I ran LDA calculations in GPAW for 12 films with (110) faces, and the table below gives the electron affinity and ionisation energy that came out of them. I should add that the structures used here had already been relaxed with r2SCAN.

| crystal | crystal structure | film | electron affinity (eV) | ionisation energy (eV) |
|---|---|---|---|---|
| TiO2(110) | rutile | 13.0 Å | 5.658 | 7.676 |
| HfSnS4(110) | Imma | 7.7 Å | 5.579 | 6.396 |
| BAs(110) | zinc blende | 6.8 Å | 5.090 | 5.501 |
| HgTe(110) | zinc blende | 11.5 Å | 4.760 | 5.094 |
| SiO2(110) | I-42d | 10.6 Å | 4.660 | 8.369 |
| InSb(110) | zinc blende | 7.0 Å | 4.449 | 4.706 |
| TaC(110) | zinc blende | 6.8 Å | 4.390 | 4.510 |
| PbTe(110) | rock salt | 13.7 Å | 4.252 | 4.998 |
| SiGe(110) | zinc blende | 21.8 Å, H-capped | 3.607 | 4.367 |
| NbN(110) | I4_1md | 6.1 Å | 3.168 | 3.284 |
| SrCaTe2(110) | P4/mmm | 9.7 Å | 2.983 | 4.756 |
| C(110) | diamond | 8.8 Å, H-capped | 1.158 | 3.317 |

The electron affinity follows the ionisation energy fairly well, in the sense that crystals whose ionisation energy is higher mostly have a larger electron affinity too. SiO2(110) and HfSnS4(110) go against the trend. With an ionisation energy of 8.369 eV, SiO2(110) lies above HfSnS4(110) at 6.396 eV, while its electron affinity is smaller, at 4.660 eV against 5.579 eV. PbTe(110) and InSb(110) go against it too, since PbTe(110) has the higher ionisation energy (4.998 eV against 4.706 eV) and yet its electron affinity is smaller than that of InSb(110) (4.252 eV against 4.449 eV).